Table: ionisation energy and band gap of films with (110) faces that contain phosphorus

For 11 films with (110) faces that contain phosphorus, the ionisation energy and band gap were calculated with HSE06@PBE using GPAW. The results are tabulated below. The crystal structures had been relaxed with PBE before these calculations.

```
crystal         crystal structure                    film  ionisation energy (eV)  band gap (eV)
Ga5Sb3P2(110)                   –  11 Å, P at the surface                    5.03            0.6
Ga2SbP(110)                     –   9 Å, P at the surface                    5.15            0.8
Ba3ZnP2S(110)              P4/mmm                  13.2 Å                    3.81            1.1
AlP(110)              zinc blende                   5.8 Å                    6.06            1.1
MgSnP2(110)                 I-42d                   6.3 Å                    5.82            1.3
InP(110)              zinc blende                  12.6 Å                    5.58            1.6
Al2Ga2PN3(110)               Fmm2                  11.9 Å                    5.10            1.7
Ga2InP3(110)               Cmc2_1                   7.8 Å                    5.86            2.4
AgPS3(110)                   C2/m                  11.3 Å                    6.53            2.7
Ga2AsP(110)                Pmc2_1                   3.4 Å                    5.89            2.7
LiPN2(110)                  I-42d                   8.1 Å                    7.04            4.4
```

At the top of the range for band gap stood LiPN2(110) with 4.4 eV, and at the bottom stood Ga5Sb3P2(110) with 0.6 eV. Crystals with a higher ionisation energy mostly had a larger band gap as well. One case ran the other way: AlP(110), with the higher ionisation energy (6.06 eV against 5.10 eV for Al2Ga2PN3(110)), had a band gap of 1.1 eV, smaller than the 1.7 eV of Al2Ga2PN3(110).